Below are 7 films with (110) faces with their density of states near the Fermi level and work function, as calculated in VASP with BLYP. Before these calculations, all structures were relaxed with PBE.

| crystal | crystal structure | film | DOS within 0.2 eV of the Fermi level (states/eV per atom) | work function (eV) |
|---|---|---|---|---|
| Ti2SiGe(110) | P2/m | 9.1 Å | 0.8 | 4.2 |
| MnPtSb(110) | half-Heusler | 4.4 Å | 0.7 | 4.1 |
| Ag3Hg2Pb5(110) | – | 13 Å, Hg at the surface | 0.5 | 3.8 |
| Ag3Au2Pb5(110) | – | 13 Å, Au at the surface | 0.5 | 3.8 |
| Sn(110) | fcc | 8.5 Å | 0.7 | 3.7 |
| AgPb(110) | – | 13 Å, Ag at the surface | 0.4 | 3.7 |
| Li2Ag3Pb5(110) | – | 13 Å, Li at the surface | 0.3 | 3.3 |

The highest density of states near the Fermi level in the table belongs to Ti2SiGe(110) (0.8 states/eV per atom), the lowest density of states near the Fermi level to Li2Ag3Pb5(110) (0.3 states/eV per atom). There is a rough trend that the density of states near the Fermi level is higher where the work function is larger. The trend breaks for Ag3Hg2Pb5(110) and Sn(110). Ag3Hg2Pb5(110) has a work function of 3.8 eV and Sn(110) one of 3.7 eV, yet the density of states near the Fermi level is 0.5 states/eV per atom for Ag3Hg2Pb5(110) and 0.7 states/eV per atom for Sn(110), so lower for Ag3Hg2Pb5(110).